Below you will find 14 crystals that contain cadmium. Their minimum direct gaps were calculated with PBEsol, and FLEUR was the program used. One detail to keep in mind is that the crystal structures were relaxed with HSE06 before these calculations were made. Unlike the other columns, the mean atomic mass comes from the formula alone, not from the calculations.

| crystal | structure | minimum direct gap (eV) | mean atomic mass (u) |
|---|---|---|---|
| CdGeP2 | I-42d | 0.75 | 61.75 |
| ZnCdSi2As4 | I-4 | 0.76 | 66.71 |
| Cd2SiSnP4 | I-4 | 1.10 | 61.94 |
| CdSnO3 | R-3 | 1.23 | 55.82 |
| La2CdSiO6 | R-3 | 4.08 | 51.43 |
| Ba4CdO5 | I4/m | 2.08 | 74.17 |
| ZrCdO3 | R-3 | 3.26 | 50.33 |
| Sr3CdO4 | Pm-3m | 0.59 | 54.91 |
| AlCdPS | R3m | 1.70 | 50.61 |
| CdSe | wurtzite | 0.48 | 95.69 |
| CdTe | wurtzite | 0.58 | 120.00 |
| CdS | P4_2/mnm | 1.12 | 72.23 |
| Mg5CdO6 | P-6m2 | 1.68 | 27.49 |
| CdTe | zinc blende | 0.55 | 120.00 |

As a general pattern, the mean atomic mass tends to be lower where the minimum direct gap is larger. Some crystals may not follow it. Looking closely, Ba4CdO5 and Sr3CdO4 do not fit the pattern. The minimum direct gap is 2.08 eV for Ba4CdO5 and 0.59 eV for Sr3CdO4, while the mean atomic mass is 74.17 u for Ba4CdO5 and 54.91 u for Sr3CdO4, so the mean atomic mass of Ba4CdO5 is higher.